For 15 crystals of space group P3m1 that contain selenium, the band gaps below were calculated with r2SCAN in GPAW. All crystal structures had first been relaxed with PBEsol. The formula alone fixes the mean atomic mass, so it is not a result of the calculations.

| crystal | band gap (eV) | mean atomic mass (u) |
|---|---|---|
| Mg6SeS5 | 3.5 | 32 |
| Cd2HgTe2Se | 0.4 | 127 |
| InAuSe2 | 0.0 | 117 |
| Hg2SeS | 0.0 | 128 |
| MgCd3SeS3 | 1.6 | 67 |
| Cd4TeSeS2 | 0.4 | 90 |
| MnCdSe2 | 0.7 | 81 |
| ZnCd3Se2S2 | 1.3 | 78 |
| Zn3Se2S | 2.0 | 64 |
| MgZnSeS | 2.3 | 50 |
| Zn6TeSe3S2 | 0.9 | 68 |
| InAgSe2 | 0.0 | 95 |
| HgCdSe2 | 0.2 | 118 |
| Hg2TeSe | 0.0 | 152 |
| MgCd2Te2Se | 1.5 | 97 |

Where the mean atomic mass is higher, the band gap tends to be smaller. The tendency does not hold for Cd2HgTe2Se against InAgSe2. With a mean atomic mass of 127 u against 95 u, Cd2HgTe2Se still has a band gap of 0.4 eV, which is larger than the 0.0 eV of InAgSe2. Such calculations leave open whether every crystal here can be made. Some exist only on paper.